Below we give the effective electron mass and effective hole mass for 12 crystals of space group C2/m, as calculated with PBEsol in CP2K. Before computing these values, we optimize the structures with r2SCAN. The mean atomic mass does not come from the calculations but follows directly from the formula.

```
crystal,electron mass (mₑ),hole mass (mₑ),mean atomic mass (u)
TaAlO4,1.2,2.6,45.32
ZrHf2GeO8,0.6,2.0,54.07
HfMoN2O2,0.7,1.8,55.74
LaScO3,1.0,1.6,46.37
Na2TaO3,2.0,1.6,45.82
HfCdO3,0.4,1.5,67.78
Ge3SnO8,0.2,1.4,38.72
Pb2TeO5,0.6,1.3,77.75
Lu2ScAlO6,0.5,1.2,51.79
ZrPtSn2S8,0.4,0.9,65.02
Na2Ag7P3,0.2,0.7,74.50
RbAuCl3,0.3,0.6,77.76
```

The effective electron mass and the effective hole mass follow a common trend: where the effective electron mass is larger, the effective hole mass is usually larger too. Compared with Ge3SnO8, ZrPtSn2S8 has a larger effective electron mass (0.4 mₑ against 0.2 mₑ), yet a smaller effective hole mass (0.9 mₑ against 1.4 mₑ), contrary to the trend. With 2.6 mₑ, TaAlO4 reaches the largest effective hole mass of the set. RbAuCl3 marks the other end with 0.6 mₑ.